**Crystals of space group P4/mmm: Fermi velocity and density of states near the Fermi level**

This table covers Fermi velocity and density of states near the Fermi level for 14 crystals of space group P4/mmm. The numbers come from calculations. They were run in GPAW 26.7.0 with LDA. A separate method was used for the structures. They were relaxed with PBEsol first. The mean atomic mass is known from the formula alone. The calculations do not produce it.

| crystal | mean Fermi velocity (×10⁵ m/s) | mean atomic mass (u) | DOS within 0.2 eV of the Fermi level (states/eV per atom) |
|---|---|---|---|
| Y2CoAg | 3.7 | 86 | 0.894 |
| Al2CuIr | 7.3 | 77 | 0.266 |
| Ga2FeCo | 2.6 | 64 | 0.755 |
| Al2NiRh | 4.9 | 54 | 0.413 |
| TiPd | 3.9 | 77 | 1.165 |
| CuAg2Rh | 3.6 | 96 | 0.883 |
| TaMoC2 | 6.9 | 75 | 0.456 |
| BaHfZn2 | 4.0 | 112 | 0.656 |
| Ti2CuRh | 2.0 | 66 | 1.179 |
| Nb2CN | 8.3 | 53 | 0.415 |
| Li3Sb | 5.5 | 36 | 0.458 |
| ZrNbCN | 7.8 | 53 | 0.360 |
| TiTaC2 | 6.9 | 63 | 0.297 |
| ZrMoC2 | 6.3 | 53 | 0.422 |

The density of states near the Fermi level tends to go against the Fermi velocity. Crystals whose Fermi velocity is higher mostly have a density of states near the Fermi level that is lower. Not every pair fits. TiPd has the higher Fermi velocity, 3.9 ×10⁵ m/s compared with 2.6 ×10⁵ m/s for Ga2FeCo. Its density of states near the Fermi level, 1.165 states/eV per atom, is higher than the 0.755 states/eV per atom of Ga2FeCo.

TaMoC2 and Al2NiRh likewise go against the tendency. The Fermi velocity of TaMoC2 is 6.9 ×10⁵ m/s, and that of Al2NiRh is 4.9 ×10⁵ m/s. The higher Fermi velocity belongs to TaMoC2. Even so, TaMoC2 has the higher density of states near the Fermi level. Its value is 0.456 states/eV per atom, compared with 0.413 states/eV per atom for Al2NiRh. The mean Fermi velocity is 7.2 ×10⁵ m/s for the 5 crystals that contain carbon. It is 4.2 ×10⁵ m/s for the remaining ones.